This table holds calculated maximum atomic spin moment and work function for 9 films with (10-10) faces. The calculations used PBEsol as implemented in GPAW 26.7.0. The crystal structures were relaxed beforehand with PBE.

```
crystal              crystal structure                     film  max. spin moment of an atom (μB)  work function (eV)
FePt(10-10)                       R-3m                    3.9 Å                             3.096                 4.9
MnBi(10-10)                  NiAs type                    3.7 Å                             3.582                 4.1
CoCu(10-10)                  NiAs type                    6.5 Å                             1.659                 4.2
Nb3Mn3Sn2As4(10-10)                  –   9 Å, Sn at the surface                             3.230                 4.6
Co4Rh(10-10)                         –  11 Å, Rh at the surface                             1.778                 5.0
Co(10-10)                          hcp                    8.6 Å                             1.784                 3.8
MnSb(10-10)                  NiAs type                   14.2 Å                             3.369                 4.6
AlCo(10-10)                       R-3m                    5.5 Å                             1.380                 4.2
Mn3Bi2P(10-10)                       –   11 Å, P at the surface                             3.552                 4.7
```

Of all entries, Co4Rh(10-10) shows the largest work function (5.0 eV) and Co(10-10) the smallest work function (3.8 eV). Sorting by the work function gives no recognizable order in the maximum atomic spin moment.